The table below lists the density, maximum atomic spin moment and lattice parameter a of 17 crystals of space group P3m1, all calculated with PBE+D3(BJ) in VASP 6.6.1.

| crystal | density (g/cm³) | max. spin moment of an atom (μB) | a (Å) |
|---|---|---|---|
| Re4TeSe3S4 | 9.157 | 0.36 | 3.2392 |
| NbReW2Se8 | 8.830 | 0.46 | 3.3272 |
| VW3Se8 | 8.635 | 0.81 | 3.2906 |
| ReW3Se2S6 | 8.379 | 0.37 | 3.1971 |
| Ta3VSe8 | 8.271 | 0.91 | 3.4022 |
| Ta2Re2SeS7 | 7.896 | 0.20 | 3.2626 |
| VW3Se4S4 | 7.872 | 0.74 | 3.2154 |
| HfVPtSe6 | 7.750 | 1.40 | 3.6424 |
| ReMoSe2S2 | 7.691 | 0.48 | 3.1860 |
| Hf2VTe3Se3 | 7.642 | 1.34 | 3.6941 |
| Zr2VTe3Se3 | 6.377 | 1.33 | 3.7007 |
| Ti2VTe3Se3 | 6.252 | 1.05 | 3.5368 |
| NbVW2S8 | 6.082 | 0.78 | 3.1869 |
| VSbSe4 | 5.948 | 1.29 | 3.6235 |
| Nb3MoSe4S4 | 5.777 | 0.14 | 3.3211 |
| Nb2VWS8 | 5.240 | 0.83 | 3.2240 |
| ZrHfVS6 | 4.757 | 1.15 | 3.5053 |

Of all the crystals in the table, HfVPtSe6 has the largest maximum atomic spin moment, 1.40 μB, and Nb3MoSe4S4 the smallest, 0.14 μB. As a rule of thumb, a larger lattice parameter a goes with a larger maximum atomic spin moment in this table, with some exceptions. Nb3MoSe4S4 and NbVW2S8 go against this. Although Nb3MoSe4S4 has the larger lattice parameter a of the two (3.3211 Å and 3.1869 Å), its maximum atomic spin moment of 0.14 μB is smaller than the 0.78 μB of NbVW2S8. The 11 crystals that contain vanadium have a mean maximum atomic spin moment of 1.06 μB, the others one of 0.34 μB.